The following table holds calculated minimum direct gap, electron affinity and ionisation energy for 8 sheets that contain tellurium. PySCF 2.15.1 was used with PBEsol for all of them.

| crystal | minimum direct gap (eV) | electron affinity (eV) | ionisation energy (eV) |
|---|---|---|---|
| Sn2TeSe | 0.6 | 3.62 | 4.134 |
| GeBi2Te4 | 1.1 | 3.44 | 4.228 |
| As2Te3 | 1.0 | 3.57 | 4.370 |
| PbBi2Te4 | 1.1 | 3.66 | 4.536 |
| WTeSe | 1.4 | 3.36 | 4.765 |
| SnBiSbTe4 | 0.8 | 4.36 | 5.007 |
| Bi2Sb2Te5Se | 1.0 | 4.51 | 5.145 |
| Bi2Te3 | 1.2 | 4.45 | 5.365 |

The electron affinity and the ionisation energy tend to rise together. There may be exceptions. Not every pair follows the trend. For Sn2TeSe, the electron affinity is 3.62 eV and the ionisation energy is 4.134 eV. For WTeSe, they are 3.36 eV and 4.765 eV. So Sn2TeSe has the larger electron affinity but the lower ionisation energy. Take the 5 crystals that contain bismuth. Their ionisation energies average 4.856 eV. The remaining crystals average 4.423 eV.